# Calculated volume per atom, lattice parameter c and band gap of crystals of space group P-4m2 that contain antimony

The following table contains calculated volume per atom, lattice parameter c and band gap for 11 crystals of space group P-4m2 that contain antimony. The calculations were done with revTPSS in VASP 6.6.1.

| crystal | volume per atom (Å³) | c (Å) | band gap (eV) |
|---|---|---|---|
| B2SbAs | 15.797 | 5.0352 | 0.678 |
| Ga2SbP | 24.246 | 5.7993 | 0.202 |
| Al2SbP | 24.698 | 5.8372 | 0.644 |
| AlBSb2 | 23.517 | 5.8813 | 0.000 |
| Ga2SbAs | 25.755 | 5.8958 | 0.000 |
| Al2SbAs | 26.116 | 5.9358 | 0.771 |
| GaAlSb2 | 29.094 | 6.1338 | 0.522 |
| In2SbP | 30.310 | 6.2440 | 0.000 |
| In2SbAs | 31.754 | 6.3282 | 0.000 |
| InAlSb2 | 32.109 | 6.3496 | 0.709 |
| GaInSb2 | 31.905 | 6.3548 | 0.000 |

Looking at the volumes per atom and lattice parameters c together, a larger volume per atom is mostly accompanied by a larger lattice parameter c. This does not hold for Ga2SbP and AlBSb2. Although the volume per atom of Ga2SbP is larger (24.246 Å³ compared with 23.517 Å³), its lattice parameter c of 5.7993 Å is smaller than the 5.8813 Å of AlBSb2. Replacing one element by the elements below it in the same group does not change the lattice parameter c in one direction, as the series B2SbAs 5.0352 Å, Al2SbAs 5.9358 Å, Ga2SbAs 5.8958 Å, In2SbAs 6.3282 Å shows.